The following table holds calculated values. It gives the mean nearest-neighbour distance and band gap for 12 crystals of space group P-4m2. The calculations used AM05 in SIESTA 5.4.2.

| crystal | mean nearest-neighbour distance (Å) | band gap (eV) |
|---|---|---|
| In2SbP | 2.66 | 0.0 |
| AlInAs2 | 2.52 | 0.8 |
| Al2SbP | 2.49 | 0.6 |
| Ga2SbP | 2.48 | 0.2 |
| AlInP2 | 2.45 | 1.4 |
| In2PN | 2.31 | 0.0 |
| Zn2SeO | 2.13 | 0.0 |
| ScInN2 | 2.12 | 1.3 |
| YTaO4 | 2.10 | 2.3 |
| Si3C | 2.06 | 0.0 |
| TaVO4 | 1.98 | 0.0 |
| GeSnO4 | 1.96 | 0.4 |

Take Al2SbP 0.6 eV, Ga2SbP 0.2 eV, In2SbP 0.0 eV. These crystals differ in one element only, which moves down its group. The band gap falls every time. The band gap does not follow the mean nearest-neighbour distance in any clear way here. ScInN2 has a mean nearest-neighbour distance of 2.12 Å, close to the 2.10 Å of YTaO4. Its band gap of 1.3 eV is clearly apart from the 2.3 eV of YTaO4.